Films that contain indium: calculated surface energy and minimum direct gap

All values of surface energy and minimum direct gap in the table refer to 11 films that contain indium and were computed with VASP 6.6.1 at the PBEsol level.

| crystal | crystal structure | film | surface energy (J/m²) | minimum direct gap (eV) |
|---|---|---|---|---|
| Al3InN4(010) | Cm | 8.0 Å | 1.94 | 1.644 |
| AlInP2(110) | Pmc2_1 | 10.4 Å | 0.71 | 1.498 |
| InI(001) | Cmcm | 11.7 Å | 0.19 | 1.445 |
| InAlSb2(11-20) | R3m | 4.5 Å | 0.44 | 1.353 |
| Y2AlInN4(11-20) | P3m1 | 9.0 Å | 1.02 | 1.099 |
| Ga4InSb2As3(010) | Cm | 8.4 Å | 0.56 | 0.960 |
| In4As2PN(11-20) | R3m | 8.1 Å | 0.41 | 0.678 |
| Al2In3As2P3(11-20) | R3m | 6.1 Å | 0.70 | 0.568 |
| Sc3AlIn2N6(100) | C2/m | 14.3 Å | 2.05 | 0.404 |
| InCuO2(11-20) | R-3m | 9.9 Å | 0.96 | 0.287 |
| InN(10-10) | wurtzite | 12.3 Å | 1.36 | 0.216 |

Within this table, the surface energy and the minimum direct gap show no clear relation to each other. The 5 crystals that contain nitrogen have a mean surface energy of 1.36 J/m², while the remaining ones average 0.59 J/m². With surface energies of 0.71 J/m² and 0.70 J/m², AlInP2(110) and Al2In3As2P3(11-20) are nearly alike in this respect, whereas their minimum direct gaps, 1.498 eV and 0.568 eV, are clearly not.